The table lists the electron affinity, band gap and ionisation energy of 10 films with (010) faces that contain selenium, which we calculate with PBE0@PBE in GPAW. A relaxation with PBEsol provides the crystal structures for these calculations.

```
crystal           crystal structure    film  electron affinity (eV)  band gap (eV)  ionisation energy (eV)
OsSbSe(010)                  P2_1/c  12.6 Å                    4.37           0.97                    5.34
LiAsSe2(010)                     Cc   5.4 Å                    3.73           2.44                    6.17
Ga2Se3(010)                      Cc  11.7 Å                    3.43           2.90                    6.33
Na2CdSnSe4(010)                C2/m   8.0 Å                    3.33           3.07                    6.40
Zn2Cd2TeSe3(010)                 Cm   6.3 Å                    3.19           3.35                    6.54
ZnCdSe2(010)                     Cm   4.1 Å                    2.96           4.02                    6.98
Zn2SeS(010)                      Cm   9.7 Å                    2.92           4.07                    6.99
Zn4SeS3(010)                     Cm   9.6 Å                    2.84           4.33                    7.17
CsGaSe3(010)                 P2_1/c   6.4 Å                    1.58           3.77                    5.35
BaSeO3(010)                  P2_1/m   8.5 Å                    1.56           5.80                    7.36
```

As a tendency, the table pairs a larger band gap with a smaller electron affinity. The tendency does not hold for Zn2SeS(010) and CsGaSe3(010). Although Zn2SeS(010) has the larger band gap of the two, 4.07 eV against 3.77 eV, its electron affinity of 2.92 eV is larger than the 1.58 eV of CsGaSe3(010).